Calculated formation energy and density of states near the Fermi level of crystals of space group Pm

The table lists the formation energy and density of states near the Fermi level of 12 crystals of space group Pm, calculated with LDA in GPAW 26.7.0. No calculation is required for the mean atomic mass, which is fixed by the formula.

```
crystal,formation energy (eV/atom),DOS within 0.2 eV of the Fermi level (states/eV per atom),mean atomic mass (u)
TiNi2PdSi4,-0.47,0.565,48
Ni4Si3Ge,-0.54,0.262,49
CoNi3Si3Ge,-0.57,0.264,49
Ti2NiPtSi4,-0.58,0.322,58
ZrTiSiGe,-0.84,0.272,60
Ti2PtIrSi4,-0.64,0.430,74
Al2Ni4BiSb,-0.29,0.401,77
HfTiSiGe,-0.77,0.251,82
Zr2HfWSi4,-0.70,0.498,82
Zr2TaWSi4,-0.59,0.593,82
In2Cu3Ag3,0.00,0.292,93
Cu4AgAuSn4,0.01,0.349,103
```

The formation energy ranges from -0.84 eV/atom for ZrTiSiGe to 0.01 eV/atom for Cu4AgAuSn4. In this table, the mean atomic mass does not follow the formation energy in any clear way. A mean formation energy of -0.63 eV/atom is obtained for the 9 crystals that contain silicon, compared with -0.09 eV/atom for the others.